# Calculated maximum atomic spin moment and density of states near the Fermi level for crystals of four elements

The table below lists maximum atomic spin moment and density of states near the Fermi level for 8 crystals of four elements, all calculated with PBE in VASP 6.6.1.

```
crystal,max. spin moment of an atom (μB),DOS within 0.2 eV of the Fermi level (states/eV per atom)
MnZnCd2O4 (Cm),4.24,0.125
Ba2LaIrO6 (R-3),1.14,0.380
KHf2RuO6 (C2/m),0.78,0.401
ScMn2CuS4 (P4/mmm),1.34,0.478
Mn3Ni3GeP2 (P-6),2.67,0.593
ZrHfCo6B (P4mm),0.72,0.683
TiTaCoRu (P4mm),1.30,0.689
CrTl2Ni3Se4 (P-4m2),2.80,0.926
```

Knowing the maximum atomic spin moment of a crystal here tells you little about its density of states near the Fermi level.